# Films that contain oxygen and their computed electron affinity, minimum direct gap and ionisation energy

Using VASP with HSEsol, the electron affinity, minimum direct gap and ionisation energy were calculated for 16 films that contain oxygen, and the table below presents them side by side. It should be kept in mind that the geometries come from a prior relaxation with PBEsol.

```
crystal	crystal structure	film	electron affinity (eV)	minimum direct gap (eV)	ionisation energy (eV)
Ba2SO(11-20)	R-3m	6.2 Å	1.7	2.60	4.204
YCuSO(11-20)	R3m	7.6 Å	2.1	2.97	4.947
ScInCu2O4(010)	C2/m	4.9 Å	3.3	1.87	5.128
GaCuO2(11-20)	P6_3/mmc	4.5 Å	3.6	2.02	5.642
Cu2O(111)	Pn-3m	12.2 Å	3.9	1.85	5.745
ZrO2(100)	P4_2/nmc	8.9 Å	1.6	4.63	6.129
ZnO(001)	rock salt	4.3 Å	3.9	3.77	6.250
Sc2BiSeBrO3(101)	–	7 Å, Se at the surface	3.4	3.88	6.894
Zn3CdO4(11-20)	P3m1	8.2 Å	4.6	2.41	7.010
HfTiO4(001)	P2/c	10.1 Å	3.4	3.71	7.100
Al2O3(0001)	R-3c	8.7 Å	1.5	6.52	7.994
BeO(001)	P4_2/mnm	12.1 Å	1.3	7.05	8.303
TiO2(10-11)	P6_222	3.9 Å	4.3	4.24	8.581
MgSiO3(100)	–	12 Å, O at the surface	2.7	6.48	9.079
SnO2(100)	rutile	4.8 Å	6.0	3.42	9.283
SiO2(0001)	P3_121	12.7 Å	4.3	5.44	9.660
```

The minimum direct gap ranges from 1.85 eV for Cu2O(111) up to 7.05 eV for BeO(001), so these two crystals mark the smallest and the largest minimum direct gap in the table. On the whole, the ionisation energy and the minimum direct gap rise together: where the ionisation energy is higher, the minimum direct gap is mostly larger too, with some exceptions. Compare SnO2(100) with ZrO2(100): SnO2(100) has the higher ionisation energy, 9.283 eV against 6.129 eV, while its minimum direct gap of 3.42 eV is smaller than the 4.63 eV of ZrO2(100). Likewise, Cu2O(111) has a higher ionisation energy than Ba2SO(11-20), at 5.745 eV compared with 4.204 eV, and yet the minimum direct gap of Cu2O(111) (1.85 eV) is smaller than that of Ba2SO(11-20) (2.60 eV). If we separate out the 4 crystals that contain copper, their mean minimum direct gap is 2.18 eV, while the others average 4.51 eV.